**Films that contain molybdenum, calculated density of states near the Fermi level and work function**

For 7 films that contain molybdenum, density of states near the Fermi level and work function were calculated with PBEsol using GPAW. The results are listed below. Structural relaxation was done separately, with r2SCAN, before these runs.

```json
[
  {"crystal": "MoB2(11-20)", "crystal structure": "P6/mmm", "film": "10.6 Å", "DOS within 0.2 eV of the Fermi level (states/eV per atom)": 0.51, "work function (eV)": 5.39},
  {"crystal": "MoSiC2(11-20)", "crystal structure": "P3m1", "film": "9.3 Å", "DOS within 0.2 eV of the Fermi level (states/eV per atom)": 0.38, "work function (eV)": 4.63},
  {"crystal": "WMoC(100)", "crystal structure": "Pca2_1", "film": "9.0 Å", "DOS within 0.2 eV of the Fermi level (states/eV per atom)": 0.60, "work function (eV)": 4.37},
  {"crystal": "V6Mo(11-20)", "crystal structure": "R-3", "film": "11.1 Å", "DOS within 0.2 eV of the Fermi level (states/eV per atom)": 1.52, "work function (eV)": 4.18},
  {"crystal": "TiMoC2(10-10)", "crystal structure": "R-3m", "film": "3.5 Å", "DOS within 0.2 eV of the Fermi level (states/eV per atom)": 0.63, "work function (eV)": 3.97},
  {"crystal": "Ti2Mo3(100)", "crystal structure": "C2/m", "film": "12.7 Å", "DOS within 0.2 eV of the Fermi level (states/eV per atom)": 1.16, "work function (eV)": 3.51},
  {"crystal": "Ti3MoN2(010)", "crystal structure": "Imm2", "film": "4.2 Å", "DOS within 0.2 eV of the Fermi level (states/eV per atom)": 0.99, "work function (eV)": 3.34}
]
```

- Values of density of states near the Fermi level range from 0.38 states/eV per atom for MoSiC2(11-20) to 1.52 states/eV per atom for V6Mo(11-20).
- The table shows a tendency for work function to be smaller where density of states near the Fermi level is higher.
- V6Mo(11-20) and Ti3MoN2(010) run against this tendency. V6Mo(11-20) has the higher density of states near the Fermi level, 1.52 states/eV per atom against 0.99 states/eV per atom, yet its work function is larger: 4.18 eV against 3.34 eV.
- The 3 entries that contain carbon have an average density of states near the Fermi level of 0.54 states/eV per atom, compared with 1.04 states/eV per atom for all other entries.